**Crystals of space group P6_3mc that contain selenium compared by lattice parameter a and minimum direct gap**

Values for lattice parameter a and minimum direct gap of 8 crystals of space group P6_3mc that contain selenium come from PBE calculations run in GPAW.

| crystal | a (Å) | minimum direct gap (eV) |
|---|---|---|
| Zn2SeS | 3.9444 | 1.4 |
| Zn3Se2S | 3.9764 | 1.3 |
| ZnSe | 4.0499 | 1.2 |
| Cd2SeS | 4.2781 | 0.7 |
| Zn3Te2Se | 4.2554 | 0.6 |
| ZnPbSeS | 3.9726 | 1.2 |
| Cd3Te2Se | 4.5662 | 0.3 |
| MgZnSe2 | 4.1443 | 1.6 |

Crystals with a larger lattice parameter a mostly have a smaller minimum direct gap. An exception: MgZnSe2 has a larger lattice parameter a than ZnPbSeS (4.1443 Å, 3.9726 Å), and still its minimum direct gap is larger (1.6 eV, 1.2 eV). MgZnSe2 tops the table in minimum direct gap with 1.6 eV, while Cd3Te2Se sits at the bottom with 0.3 eV.